For 9 crystals of space group P3m1 we have calculated the density, band gap and volume per atom with r2SCAN+D3(BJ)-ATM, using the unnamed plane-wave code, and the results are collected in the following table. The mean atomic mass in the table is not a result of the calculations. It follows directly from the formula.

```
crystal,density (g/cm³),band gap (eV),volume per atom (Å³),mean atomic mass (u)
Nb4CN3,8.0,0.0,10.986,53.21
Ti3ReSe3S5,5.0,0.0,20.114,60.59
Ta2CN,12.0,0.0,13.395,96.98
Ga3In5Te2Se2S4,5.0,0.4,27.644,82.79
Mo2Se3S,6.4,0.9,20.058,76.81
Ga2In2Se3S,5.0,1.1,26.470,79.76
TiZnN2,5.6,1.3,10.503,35.32
AlGaInP3,3.8,1.6,21.889,50.74
ZrZnN2,6.3,2.5,12.194,46.15
```

Crystals with a larger volume per atom tend to have a lower density, though the rule is not without exceptions. Compare Ta2CN with TiZnN2. The volume per atom is 13.395 Å³ for Ta2CN and 10.503 Å³ for TiZnN2, so that of Ta2CN is larger. Even so, the density of Ta2CN, 12.0 g/cm³, is higher than that of TiZnN2, 5.6 g/cm³.

The higher density of Ta2CN compared with TiZnN2 comes from the mass of its atoms. They average 96.98 u, against 35.32 u for TiZnN2, and this outweighs the larger volume per atom of Ta2CN, since density is mean atomic mass over volume per atom. The largest volume per atom in the table belongs to Ga3In5Te2Se2S4 (27.644 Å³), the smallest to TiZnN2 (10.503 Å³).